### Crystals that contain silicon, computed effective hole mass, band gap, effective electron mass and density

This table covers 7 crystals that contain silicon. The columns give effective hole mass, band gap, effective electron mass and density, calculated with PBE in VASP.

| crystal | structure | hole mass (mₑ) | band gap (eV) | electron mass (mₑ) | density (g/cm³) |
|---|---|---|---|---|---|
| SiO2 | P4_12_12 | 1.8 | 5.504 | 0.544 | 2.2 |
| Si3GeO8 | C2 | 2.4 | 4.655 | 0.620 | 2.6 |
| SrSiGe2S5 | Cm | 0.7 | 0.855 | 1.489 | 3.4 |
| Al4SiO8 | C2/m | 4.4 | 4.477 | 0.394 | 3.4 |
| BaSi6N8 | Imm2 | 1.8 | 3.261 | 1.024 | 3.8 |
| ZnSiAsP | I2_12_12_1 | 0.2 | 1.202 | 0.362 | 4.0 |
| SiGeO4 | P2/c | 1.1 | 2.908 | 0.308 | 5.2 |

The effective hole mass is largest for Al4SiO8 (4.4 mₑ) and smallest for ZnSiAsP (0.2 mₑ). Sorted by effective hole mass, the crystals show a mostly rising band gap. A crystal with a larger effective hole mass usually has a larger band gap. Al4SiO8 does not follow this. Its effective hole mass is larger than that of SiO2, 4.4 mₑ against 1.8 mₑ. Yet its band gap is smaller: 4.477 eV against 5.504 eV. The mean effective hole mass is 2.4 mₑ for the 4 crystals that contain oxygen. It is 0.9 mₑ for the rest.